**Point defects in crystals that contain nitrogen and their calculated distance to the site's neighbours and maximum atomic spin moment**

The entries in the table are the distance to the site's neighbours and maximum atomic spin moment of 9 point defects in crystals that contain nitrogen, computed with r2SCAN in VASP 6.6.1.

```
crystal	crystal structure	defect	mean distance to neighbours (Å)	max. spin moment of an atom (μB)
Ge3Sn3N8	R-3m	Al-doped, cell of 28 atoms	2.042	0.1
Li3BN2	P4_2/mnm	Ge-doped, cell of 24 atoms	1.763	0.2
AlN	wurtzite	4.17% C	1.961	0.3
Sr2SiCN4	C2/m	B-doped, cell of 32 atoms	1.334	0.4
SrSi6N8	Imm2	12.5% C	1.785	0.4
InN	zinc blende	Ag-doped, cell of 32 atoms	2.234	0.4
Si5GeN8	Pm	C-doped, cell of 28 atoms	1.806	0.4
Si3Ge3N8	P3	Ga-doped, cell of 28 atoms	1.898	0.5
AlGaPN	Pmn2_1	25% Mn	1.985	3.7
```

Knowing the distance to the site's neighbours of a crystal in this table tells us little about its maximum atomic spin moment.